### Crystals that contain bromine and their volume per atom, density and formation energy

We look at the volume per atom, density and formation energy of 11 crystals that contain bromine. The numbers are calculated, not measured. The method is PET-MAD-S 1.6+D3(BJ), and the program is UPET. The column for mean atomic mass comes from the chemical formula alone.

| crystal | structure | mean atomic mass (u) | volume per atom (Å³) | density (g/cm³) | formation energy (eV/atom) |
|---|---|---|---|---|---|
| AuBr | I4_1/amd | 138.44 | 27.810 | 8.266 | -0.231 |
| BiTeBr | P6_3mc | 138.83 | 34.709 | 6.642 | -0.660 |
| Ag2IBr | R3m | 105.64 | 32.186 | 5.450 | -0.464 |
| SrPbBr4 | P4/nmm | 102.41 | 32.098 | 5.298 | -1.763 |
| MgPb2Br6 | P-31m | 102.01 | 32.010 | 5.292 | -1.402 |
| CsCdBr3 | P6_3/mmc | 97.01 | 33.845 | 4.759 | -1.680 |
| Cd3Br2Cl4 | P-1 | 70.98 | 26.226 | 4.494 | -1.360 |
| LaBrCl2 | Pm | 72.43 | 27.707 | 4.341 | -2.759 |
| Cs2Sn2Br3Cl3 | Pmm2 | 84.93 | 36.389 | 3.876 | -1.617 |
| AsPBr4N2 | Cm | 56.69 | 27.923 | 3.371 | -0.311 |
| Li2BrCl | Imma | 32.31 | 18.062 | 2.970 | -2.019 |

The density is highest for AuBr (8.266 g/cm³). It is lowest for Li2BrCl (2.970 g/cm³). Crystals with a higher density mostly have a higher mean atomic mass as well. This is a tendency, not a strict rule. An exception appears with Cd3Br2Cl4 and Cs2Sn2Br3Cl3. Of the two, Cd3Br2Cl4 has the higher density: 4.494 g/cm³ versus 3.876 g/cm³. Its mean atomic mass, however, is lower: 70.98 u versus 84.93 u. Density is mean atomic mass divided by volume per atom. Cs2Sn2Br3Cl3 has the heavier atoms. But its volume per atom is 36.389 Å³, compared with 26.226 Å³ for Cd3Br2Cl4. That larger volume makes Cs2Sn2Br3Cl3 the less dense crystal. Split the table into two groups. The 4 crystals that contain chlorine average 3.920 g/cm³ in density. The rest average 5.583 g/cm³.